### Values of net spin moment per atom and density of states near the Fermi level in crystals that contain chromium

The table below lists the net spin moment per atom and density of states near the Fermi level of 8 crystals that contain chromium, all calculated with RPBE in VASP. The crystal structures themselves had been relaxed beforehand with a different method, PBEsol.

```
crystal   structure  net moment per atom (μB)  DOS within 0.2 eV of the Fermi level (states/eV per atom)
CrGaF5         Immm                     0.571                                                        0.1
CrFe2         P-3m1                     1.225                                                        1.0
Ta2CrC3        Immm                     0.366                                                        0.3
NbCrSe2       P-6m2                     1.054                                                        0.4
CrAl8Mo        C2/m                     0.079                                                        0.4
CrInF5         Immm                     0.571                                                        0.1
HfTiCrN3       I4mm                     0.355                                                        0.4
CrAlF5         Immm                     0.572                                                        0.1
```

The net spin moment per atom is largest for CrFe2 (1.225 μB) and smallest for CrAl8Mo (0.079 μB). There is no clear pattern linking the net spin moment per atom to the density of states near the Fermi level in these data.